**Point defects in crystals that contain aluminium: calculated change in volume per atom and distance to the site's neighbours**

Calculations with MACE at the MACE-MPA-0 level supply the change in volume per atom and distance to the site's neighbours of the 12 point defects in crystals that contain aluminium assembled in the table.

| crystal | crystal structure | defect | change in volume (%) | mean distance to neighbours (Å) |
|---|---|---|---|---|
| InAlN2 | Pna2_1 | 6.25% O | 0.58 | 1.928 |
| AlCuO2 | P6_3/mmc | H-doped, cell of 32 atoms | 0.09 | 1.958 |
| La2AlFeO6 | C2/m | 16.7% N | 0.04 | 1.971 |
| HfTiAl4O10 | Amm2 | 10% N | 0.39 | 2.047 |
| GaAlN2 | P3m1 | Sc-doped, cell of 48 atoms | 1.26 | 2.051 |
| Al3GaO6 | R3 | Er-doped, cell of 40 atoms | 3.32 | 2.189 |
| AlBN2 | Cm | 12.5% Cd | 3.91 | 2.197 |
| Al4C3 | R-3m | Si-doped, −1.5% biaxial strain in the (0001) plane, cell of 28 atoms | 4.87 | 2.278 |
| Al2InP3 | P3m1 | Ge-doped, cell of 24 atoms | 0.95 | 2.480 |
| AlIn4As5 | I-4m2 | 12.5% Mg | -0.14 | 2.634 |
| AlPt3 | P4/mbm | Ni-doped, cell of 32 atoms | -1.00 | 2.708 |
| HfAl2 | P6_3/mmc | Zr-doped, cell of 36 atoms | 0.17 | 3.135 |

The distances to the site's neighbours do not follow the changes in volume per atom in any recognisable way across these crystals. Ni-doped AlPt3 has the smallest change in volume per atom in the table, -1.00 %, whereas that of Si-doped Al4C3, 4.87 %, is the largest.